## Computed values of change in volume per atom and distance to the site's neighbours for selenium-doped crystals

We start with 13 selenium-doped crystals. Their change in volume per atom and distance to the site's neighbours were calculated with PET-OMat-S in UPET 0.3.1, and the table shows the results.

| crystal | crystal structure | defect | change in volume (%) | mean distance to neighbours (Å) |
|---|---|---|---|---|
| Au2P3 | C2/m | Se-doped, cell of 30 atoms | 1.42 | 2.41 |
| Ba2LaRuO6 | P-1 | Se-doped, cell of 40 atoms | 3.72 | 2.40 |
| IrSbS | Pmn2_1 | Se-doped, cell of 24 atoms | 1.03 | 2.57 |
| GeSnTeS | R3m | Se-doped, cell of 28 atoms | -1.06 | 2.66 |
| Al2Ga2SbAs3 | P-4m2 | Se-doped, cell of 32 atoms | -1.19 | 2.59 |
| AlIn2AsP2 | P3m1 | Se-doped, cell of 24 atoms | 1.86 | 2.70 |
| Sc2S3 | C2/m | Se-doped, cell of 30 atoms | 0.70 | 2.69 |
| Al5BiSb4 | I-4m2 | Se-doped, cell of 50 atoms | -1.10 | 2.64 |
| HfAg4S4 | I-42m | Se-doped, cell of 36 atoms | 0.82 | 2.67 |
| PdTe2 | CdI2 type | Se-doped, cell of 54 atoms | -0.51 | 2.62 |
| K2GeAs2 | Ibam | Se-doped, cell of 30 atoms | 0.19 | 2.66 |
| CsCu2I3 | Cmcm | Se-doped, cell of 24 atoms | -1.11 | 2.29 |
| Fe2P | P-62m | Se-doped, cell of 27 atoms | 1.38 | 2.34 |

At one end of the range is Se-doped Ba2LaRuO6, whose change in volume per atom is largest in the table at 3.72 %, and at the other end is Se-doped Al2Ga2SbAs3, whose change in volume per atom is smallest, at -1.19 %. If you compare the distance to the site's neighbours with the change in volume per atom crystal by crystal, no clear trend appears. Averaged over the 3 crystals that contain phosphorus, the change in volume per atom is 1.55 %. For the remaining crystals the average is 0.15 %.